**Computed lattice parameter a and density for crystals with the spinel structure that contain tellurium**

We calculated the lattice parameter a and density of 10 crystals with the spinel structure that contain tellurium using PBEsol as implemented in VASP. The table below collects the values. The mean atomic mass in the table was not a result of the calculations. It followed directly from the chemical formula.

```
crystal,a (Å),density (g/cm³),mean atomic mass (u)
AgMo2Te4,11.46,7.1,115.7
Co2NiTe4,10.43,8.0,98.1
Mn2AgTe4,11.26,6.8,104.0
LiTi2Te4,11.38,5.5,87.6
CuRh2Te4,10.92,7.9,111.4
Cr2CdTe4,11.49,6.4,103.8
Ni2AgTe4,10.95,7.5,105.1
Cr2AgTe4,11.28,6.7,103.2
FeNi2Te4,10.49,7.9,97.7
Ni2CuTe4,10.69,7.5,98.8
```

Crystals with a larger lattice parameter a mostly had a lower density. Not every pair followed this tendency. AgMo2Te4 had the larger lattice parameter a (11.46 Å against 11.28 Å for Cr2AgTe4), yet its density was higher: 7.1 g/cm³ against 6.7 g/cm³.